**Point defects in crystals that contain selenium: change in volume per atom and substitution energy**

For 7 point defects in crystals that contain selenium, the change in volume per atom and substitution energy were calculated in SevenNet 0.13.0 at the SevenNet-0+D3(BJ) level and are listed in the table.

```
crystal     crystal structure                                                                 defect  change in volume (%)  substitution energy (eV)
Hf4TeSe6S                  Pm                                              P-doped, cell of 24 atoms                -1.151                       1.4
ZrSe2               CdI2 type  Cl-doped, +0.75% biaxial strain in the (0001) plane, cell of 27 atoms                 0.041                      -0.9
ZrHf3Se5S3                 Cm                                             Br-doped, cell of 24 atoms                 0.441                      -0.5
Mo4Se3S5                 P3m1                                              W-doped, cell of 36 atoms                 0.058                       0.2
HfSeS                    P2/m      Nb-doped, −3% biaxial strain in the (100) plane, cell of 24 atoms                -0.444                       1.9
In4TeSe2S                P3m1                                             Bi-doped, cell of 32 atoms                -0.033                       1.0
Zn3CdSe4                 Pmm2    Br-doped, +1.2% biaxial strain in the (100) plane, cell of 32 atoms                 0.607                      -0.2
```

- Of all entries, Nb-doped HfSeS reaches the highest substitution energy with 1.9 eV, while Cl-doped ZrSe2 stays at -0.9 eV, the lowest value listed.
- The change in volume per atom and the substitution energy tend to move in opposite directions: where the change in volume per atom is larger, the substitution energy is usually lower.
- An exception appears with Br-doped Zn3CdSe4, whose change in volume per atom of 0.607 % exceeds that of Cl-doped ZrSe2 (0.041 %). Its substitution energy, -0.2 eV, is nevertheless higher than that of Cl-doped ZrSe2, -0.9 eV.

The pure elements serve as the reservoir for added or removed atoms, and all defects are neutral.